With AM05 in SIESTA, the band gap, volume per atom and density were calculated for 7 crystals that contain potassium. The results are listed in the table.

```
crystal,structure,band gap (eV),volume per atom (Å³),density (g/cm³)
KNa2Cl3,Immm,5.000,26.18,2.02
K4HgAs2,R-3m,0.859,37.83,3.18
KCoF3,P4/mmm,0.000,13.37,3.85
K8TiPbO8,P1,1.828,19.96,3.22
KLaTiO4,P4/nmm,2.426,14.16,4.86
KYS2,R-3m,2.212,25.50,3.13
Rb2KNb3O9,P3m1,2.206,13.33,5.25
```

Of all entries, the volume per atom of K4HgAs2 is largest (37.83 Å³). That of Rb2KNb3O9 is smallest (13.33 Å³). Crystals with a higher density mostly have a smaller volume per atom. This is a tendency, not a strict rule.

One exception is K4HgAs2 compared with KNa2Cl3: K4HgAs2 has the higher density of the two (3.18 g/cm³ against 2.02 g/cm³), yet its volume per atom is larger (37.83 Å³ against 26.18 Å³). K4HgAs2 is denser than KNa2Cl3, although its volume per atom is larger. This is explained by the mass of its atoms. Their mean mass is 72.40 u, against 31.90 u for KNa2Cl3. Since density is mean atomic mass divided by volume per atom, the heavier atoms account for the difference. These results do not establish that all of the crystals can be made. Some exist only on paper.